For 6 crystals with the wurtzite structure, the elastic constant C33, elastic constant C12, transverse speed of sound and lattice parameter c were calculated with PET-MAD-S 1.6, using UPET, and are collected in the table that follows.

```
crystal  C33 (GPa)  C12 (GPa)  transverse speed of sound (km/s)  c (Å)
CdS          90.25         55                               1.8   6.74
BeTe        123.39         33                               2.7   6.58
AlAs        147.60         47                               3.3   6.60
CuO         259.39        141                               1.5   5.30
GaN         378.45        127                               4.2   5.19
BP          444.10         73                               7.3   5.30
```

Of the crystals in the table, BP has the highest transverse speed of sound, at 7.3 km/s, and CuO the lowest, at 1.5 km/s. A higher elastic constant C33 is generally accompanied by a higher transverse speed of sound in this table. The tendency does not hold in every case. Compare CuO and BeTe: the former has the higher elastic constant C33 (259.39 GPa against 123.39 GPa), but its transverse speed of sound is lower (1.5 km/s against 2.7 km/s).